Calculated density of states near the Fermi level and mean nearest-neighbour distance of sheets that contain tellurium

The table below lists the density of states near the Fermi level and mean nearest-neighbour distance of 11 sheets that contain tellurium. All values were calculated with r2SCAN in VASP.

| crystal | DOS within 0.2 eV of the Fermi level (states/eV per atom) | mean nearest-neighbour distance (Å) |
|---|---|---|
| Ti2PTe2 | 0.4 | 2.605 |
| ScGaGeTe4 | 0.4 | 2.841 |
| TiSnTe4 | 0.3 | 2.814 |
| Cr2PTe2 | 0.3 | 2.573 |
| ReWTe4 | 0.3 | 2.695 |
| Na3Ga3Te2Se4 | 0.3 | 2.551 |
| ZrSnTe4 | 0.3 | 2.923 |
| GaInGeTe4 | 0.3 | 2.851 |
| Mo4Te5Se3 | 0.2 | 2.631 |
| Ge2SnTeSe3S2 | 0.2 | 2.539 |
| In2GeTe4 | 0.2 | 2.911 |

ZrSnTe4 has the largest mean nearest-neighbour distance in the table (2.923 Å), and Ge2SnTeSe3S2 the smallest (2.539 Å). In this table there is no clear relation between the density of states near the Fermi level and the mean nearest-neighbour distance.